Entries: 12 crystals of space group R3m that contain iodine. Columns: effective electron mass, band gap and mean nearest-neighbour distance, as calculated with PBEsol in VASP 6.6.1. Mean atomic mass comes from the formula alone, not from the calculations. Calculated with PBEsol, band gaps usually come out smaller than measured. Calculations like these leave open whether each crystal can be made. A few have never existed outside of paper.

| crystal | electron mass (mₑ) | band gap (eV) | mean atomic mass (u) | mean nearest-neighbour distance (Å) |
|---|---|---|---|---|
| RbLuAsI | 0.697 | 1.938 | 115.6 | 3.017 |
| LiAuI2 | 0.090 | 0.521 | 114.4 | 2.734 |
| Cs3RbLi2In2I12 | 0.380 | 0.993 | 112.5 | 3.115 |
| Cs2TeI3Cl3 | 0.465 | 1.871 | 97.8 | 2.957 |
| Rb2TeI3Cl3 | 0.440 | 1.816 | 87.3 | 2.919 |
| Rb2SeI3Cl3 | 0.407 | 1.290 | 81.9 | 2.809 |
| K2TeI3Cl3 | 0.429 | 1.782 | 77.0 | 2.891 |
| Rb2SI3Cl3 | 0.398 | 0.990 | 76.7 | 2.736 |
| Zn2PI | 0.158 | 0.785 | 72.2 | 2.393 |
| Mg2AsI | 0.143 | 0.670 | 62.6 | 2.609 |
| Mg2PI | 0.178 | 0.991 | 51.6 | 2.544 |
| K2IBrO6 | 0.510 | 2.801 | 38.1 | 1.980 |

In most cases a larger band gap comes with a larger effective electron mass. The comparison between Cs3RbLi2In2I12 and Rb2SI3Cl3 breaks the pattern. The band gap is 0.993 eV for Cs3RbLi2In2I12 and 0.990 eV for Rb2SI3Cl3, but the effective electron mass of Cs3RbLi2In2I12, 0.380 mₑ, is smaller than the 0.398 mₑ found for Rb2SI3Cl3. The band gap spans 0.521 eV (LiAuI2) to 2.801 eV (K2IBrO6). Crystals that contain tellurium, 3 in all, show a mean band gap of 1.823 eV. For the others the mean is 1.220 eV.